Calculations with PBE in GPAW 26.7.0 gave the defect formation energy and outward shift of the neighbours of 14 point defects in crystals that contain silicon. The table shows the results.

| crystal | crystal structure | defect | defect formation energy (eV) | mean outward shift of neighbours (Å) |
|---|---|---|---|---|
| Si5Ge | P3m1 | Ge vacancy, cell of 23 atoms | 3.2 | -0.15 |
| SiGeSn2 | R3m | Ge-on-Sn antisite (next to 1 Ge and 3 Sn), cell of 28 atoms | -0.2 | -0.13 |
| Si2GeC | R3m | C-on-Ge antisite (site 1 of 2), cell of 32 atoms | -1.4 | -0.39 |
| TiSiC2 | R3m | Si-on-Ti antisite, cell of 28 atoms | 0.1 | -0.10 |
| Si5Ge3 | R3m | Ge vacancy (site 3 of 3), cell of 31 atoms | 3.2 | -0.14 |
| SiGe2 | P3m1 | Si vacancy (site 1 of 2), cell of 23 atoms | 2.2 | -0.13 |
| SiGe3 | P3m1 | Ge vacancy (next to 3 Ge and 1 Si), cell of 35 atoms | 2.2 | -0.32 |
| Si6Ge5C | Pmm2 | C-on-Si antisite (site 4 of 4), cell of 48 atoms | 1.9 | -0.30 |
| SiGe2Sn | Cm | Sn-on-Ge antisite (site 2 of 4), cell of 32 atoms | 0.3 | 0.13 |
| Si11Sn | Cm | Sn-on-Si antisite (site 7 of 11), cell of 36 atoms | -1.1 | 0.16 |
| Si2Ge | C2/m | Si vacancy (site 2 of 4), cell of 35 atoms | 2.5 | -0.22 |
| Si13Ge3 | Pm | Ge-on-Si antisite (site 12 of 13), cell of 32 atoms | 0.0 | 0.04 |
| Si3Ge2 | R3m | Si-on-Ge antisite (next to 4 Ge), cell of 40 atoms | 0.1 | -0.04 |
| SiC | Imm2 | C vacancy, +2.25% biaxial strain in the (110) plane, cell of 31 atoms | 3.7 | -0.04 |

The C vacancy in SiC has the highest defect formation energy in the table, 3.7 eV. The C-on-Ge antisite in Si2GeC has the lowest, -1.4 eV. There is no clear trend between the defect formation energy and the outward shift of the neighbours among these crystals. A mean defect formation energy of -0.3 eV holds for the 3 crystals that contain tin. The other crystals have a mean defect formation energy of 1.6 eV. All defects are neutral, and their energies refer to exchange of atoms with the pure elements.